The table lists the defect formation energy, outward shift of the neighbours and maximum shift of a host atom of 10 point defects in crystals that contain cadmium, all calculated with MACE-MPA-0 in MACE.

```
crystal      crystal structure                                                       defect  defect formation energy (eV)  mean outward shift of neighbours (Å)  max. shift of a host atom (Å)
CdHgPI                    Pmm2                                 Hg vacancy, cell of 31 atoms                         1.162                                -0.255                           0.33
Cd4SeS3                   P3m1                   Cd vacancy (site 2 of 4), cell of 31 atoms                         2.519                                -0.224                           0.27
Mg2Cd2Te3Se               Pmmm  Se-on-Te antisite (next to 2 Cd and 4 Mg), cell of 32 atoms                        -0.482                                -0.182                           0.51
CdZnS2                      Pm                   Cd vacancy (site 3 of 3), cell of 23 atoms                         3.051                                -0.170                           0.33
Zn2CdO3                 P6_3mc          O vacancy (next to 3 Cd and 1 Zn), cell of 47 atoms                         2.545                                -0.169                           0.29
CdSnTeSe                   R3m                          Sn-on-Se antisite, cell of 28 atoms                         1.266                                 0.043                           0.15
MgCdSe2                  I-42d                          Cd-on-Mg antisite, cell of 32 atoms                         1.265                                 0.082                           0.08
Mg4ZnCdO6                 P2/m                   Mg vacancy (site 2 of 2), cell of 23 atoms                         6.372                                 0.162                           0.24
ZnCd5O6                  P-3m1                   Cd vacancy (site 1 of 3), cell of 35 atoms                         3.020                                 0.163                           0.17
Cr2CdSe4                spinel                          Cd-on-Cr antisite, cell of 28 atoms                         0.728                                 0.205                           0.26
```

The Cd-on-Cr antisite in Cr2CdSe4 has the largest outward shift of the neighbours in the table, 0.205 Å, and the Hg vacancy in CdHgPI has the smallest, at -0.255 Å. Crystals with a larger outward shift of the neighbours mostly have a smaller maximum shift of a host atom. Compare the Cd-on-Cr antisite in Cr2CdSe4 with the Sn-on-Se antisite in CdSnTeSe: a larger outward shift of the neighbours for the Cd-on-Cr antisite in Cr2CdSe4 (0.205 Å against 0.043 Å) comes with a larger maximum shift of a host atom (0.26 Å against 0.15 Å). The Cd vacancy in CdZnS2 and the Cd vacancy in Cd4SeS3 also break the trend. The outward shift of the neighbours of the Cd vacancy in CdZnS2 is larger (-0.170 Å vs. -0.224 Å), but its maximum shift of a host atom is larger (0.33 Å vs. 0.27 Å).

All defects are taken as neutral. Their energies are given for atoms exchanged with the pure elements.